The following table gathers 6 crystals that contain praseodymium. For each of them, the density of states near the Fermi level and net spin moment per atom were obtained by calculation with r2SCAN in VASP. Before these calculations were made, the structures were relaxed with PBEsol, a different method.

```
crystal	DOS within 0.2 eV of the Fermi level (states/eV per atom)	net moment per atom (μB)
PrBi2BrO4 (P4/mmm)	0.34	0.239
PrBi2IO4 (P4/mmm)	0.28	0.245
PrO2 (fluorite)	1.47	0.333
Pr2CuO4 (I4/mmm)	0.43	0.501
Pr2SO2 (P-3m1)	0.85	0.800
PrFeS3 (cubic perovskite)	1.99	1.071
```

Of all the crystals in the table, PrFeS3 has the highest density of states near the Fermi level, 1.99 states/eV per atom, and PrBi2IO4 the lowest, 0.28 states/eV per atom. A higher density of states near the Fermi level mostly goes together with a larger net spin moment per atom in this table, although some crystals depart from this. PrBi2BrO4 is an exception: its density of states near the Fermi level is higher than that of PrBi2IO4 (0.34 states/eV per atom against 0.28 states/eV per atom), yet its net spin moment per atom is smaller, 0.239 μB against 0.245 μB.